Point defects in crystals that contain chlorine: calculated gap between filled and empty levels and maximum atomic spin moment

The following table contains calculated gap between filled and empty levels and maximum atomic spin moment for 6 point defects in crystals that contain chlorine. All calculations used PBEsol and were run in VASP 6.6.1. The structures employed here were taken from earlier relaxations performed with PBE.

```
crystal      crystal structure                                      defect  gap between filled and empty levels (eV)  max. spin moment of an atom (μB)
Na4Li2MnCl8             I4/mmm    far pair of Br dopants, cell of 30 atoms                                     2.359                             4.445
LaCl3                   P6_3/m                   S-doped, cell of 24 atoms                                     0.569                             0.467
Rb2TeCl6                 Fm-3m           Cl interstitial, cell of 37 atoms                                     0.751                             0.364
K2PtCl4                 P4/mmm                   S-doped, cell of 28 atoms                                     0.230                             0.328
Cs2SnCl6                 Fm-3m                Cl vacancy, cell of 35 atoms                                     0.224                             0.304
Rb2CaSnCl6                  R3  Rb vacancy (site 1 of 2), cell of 29 atoms                                     0.211                             0.299
```

Across the table, the maximum atomic spin moment is largest for Na4Li2MnCl8 (far pair of Br dopants) (4.445 μB) and smallest for the Rb vacancy in Rb2CaSnCl6 (0.299 μB). In most cases, a crystal whose gap between filled and empty levels is larger also has a maximum atomic spin moment that is larger. A comparison of the Cl interstitial in Rb2TeCl6 and S-doped LaCl3 runs against this tendency. The Cl interstitial in Rb2TeCl6 has the larger gap between filled and empty levels of the two (0.751 eV against 0.569 eV), while its maximum atomic spin moment (0.364 μB) is smaller than that of S-doped LaCl3 (0.467 μB).